**Computed formation energy and maximum atomic spin moment across crystals that contain gadolinium**

The table lists formation energy and maximum atomic spin moment for 18 crystals that contain gadolinium, calculated with PBE+U in VASP 6.6.1. The atomic mass column needs no calculation. Each value derives from the formula.

```json
[
  {"crystal": "LiGdS2O8 (P-4n2)", "formation energy (eV/atom)": -2.401, "max. spin moment of an atom (μB)": 6.84, "mean atomic mass (u)": 29.69},
  {"crystal": "GdMn4Cu3O12 (Im-3)", "formation energy (eV/atom)": -1.836, "max. spin moment of an atom (μB)": 6.84, "mean atomic mass (u)": 37.98},
  {"crystal": "Li3GdCl6 (C2/c)", "formation energy (eV/atom)": -2.374, "max. spin moment of an atom (μB)": 6.85, "mean atomic mass (u)": 39.08},
  {"crystal": "GdFe4C4 (P4_2/n)", "formation energy (eV/atom)": 0.048, "max. spin moment of an atom (μB)": 6.90, "mean atomic mass (u)": 47.63},
  {"crystal": "Gd3MnFeC6 (P6_3/m)", "formation energy (eV/atom)": -0.216, "max. spin moment of an atom (μB)": 6.90, "mean atomic mass (u)": 59.51},
  {"crystal": "Gd5Sb2BrO10 (C2/m)", "formation energy (eV/atom)": -3.195, "max. spin moment of an atom (μB)": 6.84, "mean atomic mass (u)": 70.54},
  {"crystal": "Gd2Ni8P (Amm2)", "formation energy (eV/atom)": -0.497, "max. spin moment of an atom (μB)": 6.91, "mean atomic mass (u)": 74.09},
  {"crystal": "GdCo3RuB (P6/mmm)", "formation energy (eV/atom)": -0.231, "max. spin moment of an atom (μB)": 6.94, "mean atomic mass (u)": 74.32},
  {"crystal": "Gd3Ga2Co6 (Im-3m)", "formation energy (eV/atom)": -0.277, "max. spin moment of an atom (μB)": 7.04, "mean atomic mass (u)": 87.71},
  {"crystal": "La3GdCu5As8 (Amm2)", "formation energy (eV/atom)": -0.798, "max. spin moment of an atom (μB)": 6.90, "mean atomic mass (u)": 87.71},
  {"crystal": "Gd4S3Br6 (C2/c)", "formation energy (eV/atom)": -2.279, "max. spin moment of an atom (μB)": 6.87, "mean atomic mass (u)": 92.66},
  {"crystal": "GdCu8Au2Ru (P6_3/mmc)", "formation energy (eV/atom)": -0.047, "max. spin moment of an atom (μB)": 6.91, "mean atomic mass (u)": 96.72},
  {"crystal": "Gd3InP3 (Pnma)", "formation energy (eV/atom)": -1.064, "max. spin moment of an atom (μB)": 6.98, "mean atomic mass (u)": 97.07},
  {"crystal": "Gd2ReC2 (Pnma)", "formation energy (eV/atom)": -0.323, "max. spin moment of an atom (μB)": 6.93, "mean atomic mass (u)": 104.95},
  {"crystal": "GdOs4B4 (P4_2/n)", "formation energy (eV/atom)": -0.365, "max. spin moment of an atom (μB)": 6.88, "mean atomic mass (u)": 106.82},
  {"crystal": "LaGd2Al4Au4 (Immm)", "formation energy (eV/atom)": -0.675, "max. spin moment of an atom (μB)": 6.95, "mean atomic mass (u)": 122.66},
  {"crystal": "GdMn3Pb2 (P6/mmm)", "formation energy (eV/atom)": 0.260, "max. spin moment of an atom (μB)": 7.16, "mean atomic mass (u)": 122.74},
  {"crystal": "Gd12AlGaCo4 (Immm)", "formation energy (eV/atom)": -0.205, "max. spin moment of an atom (μB)": 7.04, "mean atomic mass (u)": 123.30}
]
```

- As a rule, where the maximum atomic spin moment is larger, the mean atomic mass is higher too.
- Exceptions exist, among them GdCo3RuB and GdOs4B4. The maximum atomic spin moment of GdCo3RuB is larger (6.94 μB versus 6.88 μB), while its mean atomic mass is lower (74.32 u versus 106.82 u).
- A further exception involves Gd3Ga2Co6 and Gd2ReC2. Of the two, Gd3Ga2Co6 has the larger maximum atomic spin moment (7.04 μB versus 6.93 μB) and yet the lower mean atomic mass (87.71 u versus 104.95 u).
- Splitting the table gives a mean maximum atomic spin moment of 6.84 μB for the 3 crystals that contain oxygen and 6.94 μB for the rest.